## Calculated defect formation energy, outward shift of the neighbours and maximum shift of a host atom for oxygen vacancies

This table covers 20 oxygen vacancies. Its columns give the defect formation energy, outward shift of the neighbours and maximum shift of a host atom. The numbers come from MACE-MPA-0 calculations run in MACE.

| crystal | crystal structure | defect | defect formation energy (eV) | mean outward shift of neighbours (Å) | max. shift of a host atom (Å) |
|---|---|---|---|---|---|
| Ba2CuO3 | Immm | O vacancy (next to 2 Cu), cell of 29 atoms | 1.919 | −0.04 | 0.22 |
| LiAg3O2 | Ibam | O vacancy, cell of 23 atoms | 2.026 | 0.00 | 0.30 |
| RbHf2GaO6 | P4/mmm | O vacancy (4-fold site), cell of 29 atoms | 2.179 | 0.22 | 0.89 |
| ScAsO4 | I4_1/amd | O vacancy, cell of 35 atoms | 2.204 | −0.25 | 0.40 |
| RhIr3O8 | P2/m | O vacancy (site 2 of 4), cell of 23 atoms | 3.557 | −0.05 | 0.08 |
| CaSbAsO6 | P312 | O vacancy, cell of 26 atoms | 3.669 | 0.00 | 0.47 |
| In2SiGeO7 | Cm | O vacancy (site 3 of 5), cell of 32 atoms | 4.147 | −0.38 | 0.58 |
| Zn5CdO6 | R3 | O vacancy (site 3 of 4), cell of 23 atoms | 4.420 | −0.18 | 0.30 |
| NaCuO | I4/mmm | O vacancy, cell of 35 atoms | 4.558 | −0.09 | 0.21 |
| InGaZnO4 | R3m | O vacancy (next to 1 Ga), +0.8% biaxial strain in the (0001) plane, cell of 27 atoms | 4.582 | 0.31 | 0.31 |
| Sr2TiSnO6 | I4/m | O vacancy (6-fold site), cell of 29 atoms | 4.733 | −0.06 | 0.26 |
| BaSrTiO4 | I4mm | O vacancy (site 1 of 3), cell of 34 atoms | 4.860 | 0.22 | 0.22 |
| KTaO3 | cubic perovskite | O vacancy, cell of 34 atoms | 5.155 | 0.19 | 0.19 |
| KLiTi4O8 | F-43m | O vacancy (4-fold site), cell of 27 atoms | 5.371 | 0.37 | 0.67 |
| BaSr4O5 | Immm | O vacancy (site 2 of 3), cell of 29 atoms | 5.656 | 0.13 | 0.18 |
| Ti2SiGeO8 | C2 | O vacancy (site 2 of 4), cell of 23 atoms | 5.678 | −0.34 | 0.49 |
| Sr2TiNbO6 | P4/mmm | O vacancy (next to 2 Ti), cell of 29 atoms | 5.697 | 0.09 | 0.24 |
| Mg2Zn2CdO5 | R3m | O vacancy (site 3 of 5), cell of 29 atoms | 5.755 | −0.04 | 0.33 |
| SiGeO4 | P2_12_12 | O vacancy (next to 1 Ge and 2 Si), cell of 23 atoms | 5.843 | 0.04 | 0.38 |
| MgZnO2 | P4/mmm | O vacancy (next to 4 Mg and 2 Zn), cell of 31 atoms | 6.138 | −0.04 | 0.26 |

Does the defect formation energy depend on the maximum shift of a host atom here? The table gives no clear sign of it. Let us start with the maximum shift of a host atom. The O vacancy in RbHf2GaO6 has the largest maximum shift of a host atom in the table, at 0.89 Å. The O vacancy in RhIr3O8 has the smallest, at 0.08 Å. Two points about the defects. They carry no charge. Their energies are for atoms exchanged with the pure elements.